In this round I calculated ionisation energy and electron affinity for 13 films that contain phosphorus using GPAW with HSE06@PBE, and I list the values here. I did not relax the structures in this step. They come from an earlier relaxation with r2SCAN.

```json
[
  {"crystal": "Sr3P4(010)", "crystal structure": "Fdd2", "film": "12.9 Å", "ionisation energy (eV)": 3.60, "electron affinity (eV)": 2.0},
  {"crystal": "Mg3P2(111)", "crystal structure": "Pn-3m", "film": "3.5 Å", "ionisation energy (eV)": 4.75, "electron affinity (eV)": 2.7},
  {"crystal": "BiPO4(001)", "crystal structure": "Cmcm", "film": "10.8 Å", "ionisation energy (eV)": 8.28, "electron affinity (eV)": 2.9},
  {"crystal": "GaIn3P4(010)", "crystal structure": "Cm", "film": "4.1 Å", "ionisation energy (eV)": 6.05, "electron affinity (eV)": 3.4},
  {"crystal": "Ga5As4P(100)", "crystal structure": "Imm2", "film": "4.0 Å", "ionisation energy (eV)": 5.72, "electron affinity (eV)": 3.4},
  {"crystal": "Ga4InP5(010)", "crystal structure": "Cm", "film": "3.9 Å", "ionisation energy (eV)": 6.00, "electron affinity (eV)": 3.4},
  {"crystal": "CaZn2P2(10-11)", "crystal structure": "P-3m1", "film": "9.2 Å", "ionisation energy (eV)": 5.35, "electron affinity (eV)": 3.5},
  {"crystal": "AlIn2P3(010)", "crystal structure": "Cc", "film": "10.5 Å", "ionisation energy (eV)": 5.73, "electron affinity (eV)": 3.6},
  {"crystal": "Ga2InP3(110)", "crystal structure": "Cmc2_1", "film": "11.6 Å", "ionisation energy (eV)": 5.80, "electron affinity (eV)": 3.6},
  {"crystal": "AlInP2(100)", "crystal structure": "P-4m2", "film": "18.0 Å", "ionisation energy (eV)": 5.73, "electron affinity (eV)": 4.0},
  {"crystal": "In3AsP2(010)", "crystal structure": "Imm2", "film": "6.3 Å", "ionisation energy (eV)": 5.39, "electron affinity (eV)": 4.4},
  {"crystal": "Ga2InAsP2(010)", "crystal structure": "Cm", "film": "6.0 Å", "ionisation energy (eV)": 5.65, "electron affinity (eV)": 4.5},
  {"crystal": "GaP(110)", "crystal structure": "zinc blende", "film": "5.8 Å", "ionisation energy (eV)": 5.86, "electron affinity (eV)": 4.8}
]
```

Of the crystals in the table, BiPO4(001) has the highest ionisation energy (8.28 eV) and Sr3P4(010) the lowest ionisation energy (3.60 eV). Knowing the ionisation energy of a crystal here tells me little about its electron affinity. Ga2InP3(110) and GaP(110) have nearly the same ionisation energy (5.80 eV and 5.86 eV), yet their electron affinity differs clearly, at 3.6 eV against 4.8 eV.